**Maximum atomic spin moment and formation energy of crystals that contain chromium**

The table lists 12 crystals that contain chromium. For each, it gives the maximum atomic spin moment and formation energy. All values were calculated with PBE+U in VASP.

| crystal | structure | max. spin moment of an atom (μB) | formation energy (eV/atom) |
|---|---|---|---|
| GdCrTeO6 | P-31c | 6.8 | −2.52 |
| Ti2MnCrO6 | P1 | 4.6 | −2.91 |
| MnCr8Ni3O16 | Pmm2 | 4.6 | −2.12 |
| MgCr3Fe2O8 | Cm | 4.3 | −2.27 |
| MgMn3Cr4O12 | Im-3 | 4.0 | −2.18 |
| CrAgPtF6 | P31c | 3.0 | −1.89 |
| Sr2CrRuO6 | I4/m | 2.9 | −2.48 |
| Cr4Cu3PbO12 | R-3 | 2.8 | −1.67 |
| Rb3KCr2O5 | C2/c | 2.8 | −1.78 |
| YZnCr3O8 | P3m1 | 2.6 | −2.39 |
| K3Cr2O2F7 | C2/c | 2.1 | −2.71 |
| Rb3KCr2F12 | P-4m2 | 2.0 | −2.98 |

Sort the crystals by maximum atomic spin moment. The formation energy then shows no clear order. The top value of the maximum atomic spin moment belongs to GdCrTeO6: 6.8 μB. The bottom value belongs to Rb3KCr2F12: 2.0 μB. Consider the crystals that contain potassium. There are 3 of them. On average their maximum atomic spin moment is 2.3 μB, against 4.0 μB for the others.

Not all of these crystals may be possible to make. Calculations of this kind cannot tell. Some are known only on paper.